# Table of work function and maximum atomic spin moment for films with (010) faces

For each of 19 films with (010) faces, the table gives work function and maximum atomic spin moment. The values come from calculations with PBEsol, carried out in VASP.

```
crystal,crystal structure,film,work function (eV),max. spin moment of an atom (μB)
TiVSi2(010),Cmmm,6.3 Å,3.910,0.7
Zr2VN3(010),Immm,4.5 Å,2.742,1.0
Co4SiGe(010),P2_1/m,7.4 Å,4.904,1.3
CoCu5Pt(010),Cm,6.5 Å,4.615,1.7
CrPbO4(010),Cmmm,13.4 Å,5.912,2.0
AlFeCo2(010),–,"8 Å, Al at the surface",4.761,2.3
Fe3Co5Cu2(010),–,"10 Å, Cu at the surface",4.873,2.6
Fe3Co(010),Immm,5.9 Å,4.938,2.7
CdCoF4(010),Cmmm,13.9 Å,5.425,2.7
Fe4Ni(010),Fmmm,7.8 Å,4.929,2.7
FeCo(010),Cmmm,6.0 Å,5.002,2.7
Fe3Ni(010),Cmmm,5.8 Å,4.956,2.7
Fe2Ni(010),Immm,5.1 Å,4.618,2.9
MnFeCo(010),–,"8 Å, Mn at the surface",4.894,2.9
MnCoP(010),Pnma,3.4 Å,4.611,3.0
MnFeCo2(010),–,"8 Å, Mn at the surface",4.899,3.2
MnFe2Co3(010),–,"12 Å, Mn at the surface",4.878,3.2
Mn3As2(010),C2/m,6.9 Å,4.476,3.2
NbFeO4(010),Cmmm,13.4 Å,6.201,3.9
```

- Across the table, the maximum atomic spin moment ranges from 0.7 μB for TiVSi2(010) to 3.9 μB for NbFeO4(010).
- The data give no consistent trend of maximum atomic spin moment with work function.
- Averaged over the 11 crystals that contain iron, the maximum atomic spin moment is 2.9 μB. Over the others it is 1.9 μB.
- For Co4SiGe(010) and MnFe2Co3(010), the work function is 4.904 eV and 4.878 eV respectively, nearly the same, whereas the maximum atomic spin moment is 1.3 μB and 3.2 μB.